Computed effective hole mass, volume per atom and density for crystals that contain antimony

Runs in GPAW 26.7.0 with PBE gave the effective hole mass, volume per atom and density of the 15 crystals that contain antimony listed in the table. The column for mean atomic mass came from the chemical formula alone, not from any calculation.

| crystal | hole mass (mₑ) | mean atomic mass (u) | volume per atom (Å³) | density (g/cm³) |
|---|---|---|---|---|
| Cs3KAg2BiSb (Pm) | 1.803 | 123 | 42.8 | 4.774 |
| Ag3SbSe3 (R3c) | 0.414 | 97 | 26.0 | 6.236 |
| InTl2SbS4 (P-42m) | 0.637 | 97 | 30.0 | 5.356 |
| Al2InSb3 (P3m1) | 0.090 | 89 | 31.9 | 4.628 |
| Al3Ga2InSb6 (C2) | 0.073 | 89 | 30.9 | 4.773 |
| K4Ag2BiSb (Amm2) | 1.288 | 88 | 36.0 | 4.055 |
| CuSbSe2 (Pnma) | 1.080 | 86 | 24.6 | 5.799 |
| K2AgSb (Cmcm) | 1.326 | 77 | 35.1 | 3.644 |
| AlGaSbAs (I2_12_12_1) | 0.109 | 73 | 26.7 | 4.559 |
| Al3In3SbAs2P3 (P31m) | 0.135 | 66 | 25.8 | 4.243 |
| AlGaSbP (R3m) | 0.136 | 62 | 25.2 | 4.108 |
| Al4Sb2AsP (Pm) | 0.333 | 57 | 25.8 | 3.674 |
| Al5Sb2AsP2 (P1) | 0.289 | 52 | 24.7 | 3.460 |
| BiSbAsPO10 (P1) | 2.448 | 43 | 14.2 | 4.985 |
| Li2SbH2Cl (Pm) | 0.467 | 29 | 19.1 | 2.513 |

A larger volume per atom tended to go with a higher mean atomic mass in this table. One case ran the other way: K2AgSb, with the larger volume per atom (35.1 Å³ against 26.0 Å³ for Ag3SbSe3), had a mean atomic mass of 77 u, lower than the 97 u of Ag3SbSe3. Although the volume per atom was almost equal for Ag3SbSe3 and Al4Sb2AsP (26.0 Å³, 25.8 Å³), the mean atomic mass was 97 u for Ag3SbSe3 and 57 u for Al4Sb2AsP. Averaged over the 3 crystals that contain potassium, the volume per atom was 38.0 Å³, against 25.4 Å³ for the rest.